Worked example: the maximum atomic spin moment and density of states near the Fermi level of crystals of space group R-3m

For 9 crystals of space group R-3m, the maximum atomic spin moment and density of states near the Fermi level were computed with PBEsol. The program used was VASP. The table summarises the results. Before these calculations were made, the structures were relaxed with PBE.

```
crystal     max. spin moment of an atom (μB)  DOS within 0.2 eV of the Fermi level (states/eV per atom)
Fe3Co2                                  2.60                                                      0.803
CoRh                                    1.87                                                      1.509
Mn2GaTlCo4                              2.88                                                      0.786
Co2Cu3                                  1.61                                                      0.914
CoRu4                                   1.39                                                      1.300
GaTlCo4Re2                              1.12                                                      1.032
Co3Cu3Sn2                               1.62                                                      1.074
Co3Ni3Cu2                               1.83                                                      1.381
FeNi4Au2                                2.82                                                      1.457
```

In this table, density of states near the Fermi level and maximum atomic spin moment show no clear relation to each other. Of the crystals in the table, Mn2GaTlCo4 has the largest maximum atomic spin moment, 2.88 μB, and GaTlCo4Re2 has the smallest, 1.12 μB.